### A table of density and volume per atom for crystals of three elements

In this section we turn to 11 crystals of three elements, whose density and volume per atom were calculated with r2SCAN using VASP 6.6.1 and are set out in the table below. Unlike the other columns, the mean atomic mass requires no calculation of this kind, since it is fixed by the formula alone.

| crystal | mean atomic mass (u) | density (g/cm³) | volume per atom (Å³) |
|---|---|---|---|
| AuTe2I (Pmma) | 145 | 7.532 | 31.9 |
| LaAl8Cu4 (I4/mmm) | 47 | 5.030 | 15.5 |
| CsCaCl3 (cubic perovskite) | 56 | 2.924 | 31.7 |
| Al3As2P (Cm) | 44 | 3.288 | 22.0 |
| Ga3InSb4 (P-43m) | 101 | 5.538 | 30.4 |
| In2SnSe4 (I-4m2) | 95 | 5.978 | 26.4 |
| YbMg2Sb2 (P-3m1) | 93 | 5.511 | 28.0 |
| Zr2SeN2 (P6_3/mmc) | 58 | 6.269 | 15.3 |
| In4CoCu7 (P-3m1) | 80 | 9.157 | 14.6 |
| Cs2SnBr6 (Fm-3m) | 96 | 4.339 | 36.7 |
| ZrTi2N3 (C2/c) | 38 | 6.064 | 10.5 |

The volume per atom and the mean atomic mass tend to go together: where the volume per atom is larger, the mean atomic mass is mostly higher as well. The tendency does not hold everywhere. Compared with In2SnSe4, CsCaCl3 has the larger volume per atom (31.7 Å³ against 26.4 Å³) but a mean atomic mass that is lower, 56 u against 95 u. The tendency is broken as well by Al3As2P and In4CoCu7. Of the two, Al3As2P has the larger volume per atom (22.0 Å³ against 14.6 Å³), whereas its mean atomic mass is lower: 44 u for Al3As2P and 80 u for In4CoCu7. A similar volume per atom does not imply a similar mean atomic mass, as AuTe2I and CsCaCl3 show: their volumes per atom of 31.9 Å³ and 31.7 Å³ nearly coincide, while their mean atomic masses are 145 u and 56 u. The volumes per atom range from 10.5 Å³ for ZrTi2N3 up to 36.7 Å³ for Cs2SnBr6.